The following table presents the band gaps of 13 crystals of space group I-4, as calculated with PBE using GPAW 26.7.0. The column for mean atomic mass is derived from the composition of each crystal rather than from the calculations.

```
crystal,mean atomic mass (u),band gap (eV)
SiSnS4,45.84,2.2
BPO4,17.63,7.7
Al2CdTe4,96.68,1.6
Zr2HfNbO8,48.49,0.0
Ga2CdTe4,108.89,1.1
AlInCu2S4,49.64,0.7
Li2CuS2,28.31,0.0
AlInCu2Se4,73.10,0.2
Si5GeN8,23.22,3.6
HfAg2PbSe4,114.66,1.3
Cu2HgSiS4,60.50,0.6
In2CdTe4,121.78,0.9
YScTa2O8,51.98,3.8
```

In the present set, the band gap offers no clear indication of the mean atomic mass.